Here are density, formation energy and lattice parameter b for 9 crystals of space group P2_1. None of these are measured. They were calculated with LDA in SIESTA.

```
crystal,density (g/cm³),formation energy (eV/atom),b (Å)
WMoGe2,11.8,-0.04,4.92
PdRuGe2,10.3,-0.33,4.85
NiPdSi2,7.4,-0.43,4.80
CoPdSi2,7.7,-0.54,4.58
CoPtSi2,10.5,-0.54,4.61
CoNiSi2,6.8,-0.68,4.39
MgCd2Se2S,4.7,-0.84,6.81
HfNbO4,8.6,-3.49,5.04
ZrTiO4,5.5,-3.80,5.04
```

Compare formation energy and density. In most cases, the crystal with the higher formation energy also has the higher density. Compare NiPdSi2 with HfNbO4. NiPdSi2 has the higher formation energy: -0.43 eV/atom against -3.49 eV/atom. Its density is lower, though: 7.4 g/cm³ against 8.6 g/cm³.

Volumes from LDA are usually slightly smaller than measured ones, and densities slightly higher.